Below are MACE-MPA-0 results for 11 crystals that contain nitrogen. The calculations were run in MACE and give the formation energy, longitudinal speed of sound, density and mean nearest-neighbour distance of each crystal.

| crystal | structure | formation energy (eV/atom) | longitudinal speed of sound (km/s) | density (g/cm³) | mean nearest-neighbour distance (Å) |
|---|---|---|---|---|---|
| LuIn2N3 | Immm | -0.514 | 5.6 | 9.53 | 2.342 |
| Y2C3N6 | C2/m | -0.882 | 7.0 | 3.46 | 1.429 |
| YScN2 | I4_1/amd | -1.792 | 8.4 | 5.08 | 2.298 |
| MgZn3Si4N8 | P1 | -0.945 | 8.7 | 4.32 | 1.834 |
| Zn3N2 | I4/mmm | 0.233 | 5.3 | 6.22 | 2.003 |
| Y3Sc2GaN6 | C2/m | -1.411 | 7.4 | 5.45 | 2.275 |
| Sr3CaZn2N4 | Amm2 | -0.627 | 5.1 | 4.35 | 2.110 |
| Zr3V2N5 | Immm | -1.388 | 7.4 | 6.68 | 2.181 |
| YScAlInN4 | Cm | -1.049 | 6.8 | 5.55 | 2.127 |
| ScAlInN3 | Cc | -0.995 | 6.5 | 4.68 | 1.979 |
| Sc3SN2 | Immm | -1.844 | 8.4 | 4.06 | 2.244 |

Of all crystals listed, MgZn3Si4N8 has the highest longitudinal speed of sound (8.7 km/s). Sr3CaZn2N4 has the lowest longitudinal speed of sound (5.1 km/s). Formation energy and longitudinal speed of sound tend to move in opposite directions. Where the formation energy is higher, the longitudinal speed of sound is usually lower. An example against the trend is MgZn3Si4N8. Its formation energy of -0.945 eV/atom exceeds the -1.411 eV/atom of Y3Sc2GaN6. Its longitudinal speed of sound of 8.7 km/s is nonetheless higher than that of Y3Sc2GaN6, which is 7.4 km/s.